# Crystals that contain tantalum: mean nearest-neighbour distance, density and effective electron mass

For 12 crystals that contain tantalum, the mean nearest-neighbour distance, density and effective electron mass were calculated with r2SCAN. The calculations were run in VASP 6.6.1, and the results are collected in the table. The mean atomic mass column is obtained from the formula alone, not from the calculations. These results do not indicate which of the crystals can be made. Some of them have so far existed only on paper.

| crystal | mean nearest-neighbour distance (Å) | density (g/cm³) | electron mass (mₑ) | mean atomic mass (u) |
|---|---|---|---|---|
| TaNO (C2/m) | 1.947 | 8.6 | 1.2 | 70.32 |
| Na2TaNbS6 (R3) | 2.389 | 4.0 | 0.5 | 51.22 |
| KNaTaNbO6 (Pmmm) | 2.153 | 5.7 | 0.4 | 43.19 |
| Na2TaNbO6 (R3) | 2.006 | 5.8 | 0.8 | 41.58 |
| Ta3NbO10 (Pmm2) | 1.930 | 7.6 | 0.6 | 56.84 |
| TaNb3N4 (Cm) | 2.217 | 9.9 | 0.5 | 64.46 |
| TaFeBi (half-Heusler) | 2.616 | 13.4 | 0.4 | 148.59 |
| LiLaTa2O7 (I-4m2) | 2.017 | 6.9 | 0.5 | 56.34 |
| NaTaO3 (R-3) | 2.006 | 6.5 | 2.2 | 50.39 |
| LiTaO2 (P6_3/mmc) | 2.114 | 9.6 | 1.6 | 54.97 |
| SrTaNO2 (P4mm) | 2.088 | 7.7 | 0.5 | 62.91 |
| LaScTa2O8 (P2) | 1.980 | 7.3 | 2.4 | 56.15 |

Effective electron mass and mean nearest-neighbour distance tend to run in opposite directions: where the effective electron mass is larger, the mean nearest-neighbour distance is mostly smaller. This does not hold for every pair. NaTaO3 has a larger effective electron mass than Ta3NbO10 (2.2 mₑ against 0.6 mₑ), but a larger mean nearest-neighbour distance (2.006 Å against 1.930 Å).